For 9 crystals of space group R3m, the band gaps were calculated with rSCAN using VASP. The results are collected in the following table. All calculations were performed on structures that had been relaxed beforehand with rev-vdW-DF2. The mean atomic mass is obtained from the composition and does not depend on the calculations.

| crystal | band gap (eV) | mean atomic mass (u) |
|---|---|---|
| Sc2GeSnTe5 | 0.00 | 102.14 |
| Ge2Bi2Te5 | 0.34 | 133.47 |
| BiSbTe2Se | 0.51 | 132.98 |
| GaB4As5 | 0.00 | 48.76 |
| Ge2BiSbTe5 | 0.28 | 123.78 |
| Si7Ge3C4 | 0.00 | 33.04 |
| GeSb2Te2S2 | 0.26 | 90.78 |
| InB4As5 | 0.00 | 53.27 |
| GeBi2Te4 | 0.37 | 143.00 |

Dividing the table into the 4 crystals that contain bismuth and the remainder gives mean band gaps of 0.38 eV and 0.05 eV, respectively. There is a general tendency for the band gap to be larger in crystals with a higher mean atomic mass. One departure from the trend concerns Sc2GeSnTe5 and GeSb2Te2S2. With a mean atomic mass of 102.14 u, Sc2GeSnTe5 lies above GeSb2Te2S2 at 90.78 u, but its band gap, 0.00 eV, is smaller than that of GeSb2Te2S2, 0.26 eV.